Change in volume per atom and distance to the site's neighbours of point defects in crystals that contain silicon

Here 11 point defects in crystals that contain silicon appear with their change in volume per atom and distance to the site's neighbours, each computed with PBE+D3 using CP2K 2026.2.

| crystal | crystal structure | defect | change in volume (%) | mean distance to neighbours (Å) |
|---|---|---|---|---|
| CaSi | Cmcm | 12.5% Sb | 2.7 | 2.75 |
| CaAlSi | P-6m2 | Ge-doped, cell of 24 atoms | 0.5 | 2.45 |
| SiSn | R3m | 4.76% Al | 0.3 | 2.66 |
| Si3Ge3N8 | R3 | S-doped, cell of 28 atoms | 5.1 | 2.21 |
| SiGe4Sn | P3m1 | Sb-doped, cell of 24 atoms | 3.4 | 2.72 |
| Si3Ge4Sn2C | Imm2 | 12.5% Bi | 3.9 | 2.66 |
| Si5SnC6 | Cm | B-doped, cell of 24 atoms | 1.7 | 1.99 |
| SiC | P6_3mc | B-doped, cell of 32 atoms | -2.0 | 1.76 |
| Li2Si | R-3m | Zn-doped, cell of 24 atoms | -1.7 | 2.81 |
| Si4Ge3Sn2C3 | P3m1 | In-doped, cell of 36 atoms | -0.6 | 2.29 |
| Si3GeC2 | I-4m2 | Bi-doped, cell of 30 atoms | 5.4 | 2.47 |

Of all entries, Bi-doped Si3GeC2 reaches the largest change in volume per atom (5.4 %), while B-doped SiC stays at the smallest (-2.0 %). The distance to the site's neighbours and the change in volume per atom show no clear relation in this table.

Averaged over the 5 crystals that contain germanium, the change in volume per atom is 3.4 %. The remaining crystals average 0.2 %. Ge-doped CaAlSi and Bi-doped Si3GeC2 have nearly the same distance to the site's neighbours (2.45 Å and 2.47 Å) but clearly different changes in volume per atom (0.5 % and 5.4 %).